Calculated minimum direct gaps of crystals of three elements

The table below lists the minimum direct gaps of 8 crystals of three elements, as calculated with TPSS in VASP. The calculations were performed on structures previously relaxed with rev-vdW-DF2. The column of mean atomic masses was derived from the formulas, not from the calculations.

| crystal | mean atomic mass (u) | minimum direct gap (eV) |
|---|---|---|
| TlAuI4 (P2_1/c) | 151.49 | 0.2 |
| Tl2ICl (Amm2) | 142.78 | 1.7 |
| WTeSe (P-3m1) | 130.14 | 1.3 |
| SeSI4 (Cmmm) | 103.11 | 0.9 |
| MoTeSe (P6_3mc) | 100.84 | 1.2 |
| ScB2N3 (Cmcm) | 18.10 | 2.1 |
| AlB2N3 (Cmcm) | 15.10 | 2.6 |
| AlB5N6 (Amm2) | 13.76 | 3.2 |

The largest minimum direct gap in the table is found for AlB5N6, at 3.2 eV, and the smallest minimum direct gap for TlAuI4, at 0.2 eV. Crystals with a higher mean atomic mass are generally found to have a smaller minimum direct gap, although the trend is not followed in every case.

If Tl2ICl is compared with SeSI4, the tendency is seen to be reversed. The mean atomic mass of Tl2ICl (142.78 u) is higher than that of SeSI4 (103.11 u), whereas its minimum direct gap (1.7 eV) is larger than that of SeSI4 (0.9 eV). For the 3 crystals that contain boron, the minimum direct gap averages 2.6 eV. The remaining crystals average 1.1 eV.